Ionisation energy, electron affinity and band gap for films with (001) faces: calculated values

For 13 films with (001) faces, the ionisation energy, electron affinity and band gap were calculated with HSE06, using VASP, and are collected in the following table. Structural relaxation had been carried out beforehand with PBEsol.

```
crystal,crystal structure,film,ionisation energy (eV),electron affinity (eV),band gap (eV)
Mg5Zn3Hg2O10(001),–,"11 Å, Hg at the surface",3.98,3.180,0.8
SnSe(001),rock salt,8.9 Å,4.17,3.640,0.5
SiGeSn(001),C2/m,"10.6 Å, H-capped",5.03,3.482,1.6
CaTe(001),rock salt,18.9 Å,5.07,2.663,2.4
PtSnS(001),P2_13,9.2 Å,5.50,4.367,1.1
Rb2KI3(001),–,"10 Å, Rb at the surface",6.16,1.209,4.9
Si(001),diamond,"4.1 Å, H-capped",6.18,3.157,3.0
HfTiO4(001),P2/c,5.0 Å,7.04,2.604,4.4
CaTiO3(001),Pnma,5.3 Å,7.05,2.417,4.6
RbAg2Br3(001),–,"10 Å, Ag at the surface",7.53,4.905,2.6
TiO2(001),–,"9 Å, O at the surface",7.62,3.450,4.2
NiWO4(001),P2/c,7.4 Å,7.87,4.665,3.2
HfO2(001),P2_1/c,5.2 Å,8.24,2.314,5.9
```

The electron affinity is largest for RbAg2Br3(001) (4.905 eV) and smallest for Rb2KI3(001) (1.209 eV). Where the band gap is larger, the electron affinity is mostly smaller. An exception is seen with NiWO4(001) and Mg5Zn3Hg2O10(001): NiWO4(001) has the larger band gap (3.2 eV against 0.8 eV), yet its electron affinity (4.665 eV) is larger than that of Mg5Zn3Hg2O10(001) (3.180 eV).